Crystals of space group P4/mmm: volume per atom, shear modulus and bulk modulus

The table lists the volume per atom, shear modulus and bulk modulus of 7 crystals of space group P4/mmm, calculated with PBE in the unnamed code.

```json
[
  {"crystal": "SrHfAl2O6", "volume per atom (Å³)": 10.248, "shear modulus (GPa)": 130.26, "bulk modulus (GPa)": 192.35},
  {"crystal": "CoNiSi4", "volume per atom (Å³)": 12.995, "shear modulus (GPa)": 74.59, "bulk modulus (GPa)": 166.23},
  {"crystal": "SrCaNb2O6", "volume per atom (Å³)": 13.206, "shear modulus (GPa)": 73.74, "bulk modulus (GPa)": 176.16},
  {"crystal": "Y2ZnPt", "volume per atom (Å³)": 22.193, "shear modulus (GPa)": 36.34, "bulk modulus (GPa)": 78.56},
  {"crystal": "YScCu2", "volume per atom (Å³)": 19.234, "shear modulus (GPa)": 35.34, "bulk modulus (GPa)": 77.40},
  {"crystal": "Lu2Ga8Cu", "volume per atom (Å³)": 18.282, "shear modulus (GPa)": 33.78, "bulk modulus (GPa)": 70.10},
  {"crystal": "ZnGaCu2", "volume per atom (Å³)": 13.396, "shear modulus (GPa)": 26.45, "bulk modulus (GPa)": 107.91}
]
```

In the table, Y2ZnPt has the largest volume per atom, at 22.193 Å³, and SrHfAl2O6 has the smallest volume per atom, at 10.248 Å³. A larger volume per atom generally goes with a lower bulk modulus. An exception: Y2ZnPt, with a larger volume per atom than Lu2Ga8Cu (22.193 Å³ against 18.282 Å³), has a bulk modulus of 78.56 GPa, which is higher than the 70.10 GPa of Lu2Ga8Cu. Compare SrCaNb2O6 and ZnGaCu2: volume per atom 13.206 Å³ and 13.396 Å³, bulk modulus 176.16 GPa and 107.91 GPa. The first pair is close, the second is not.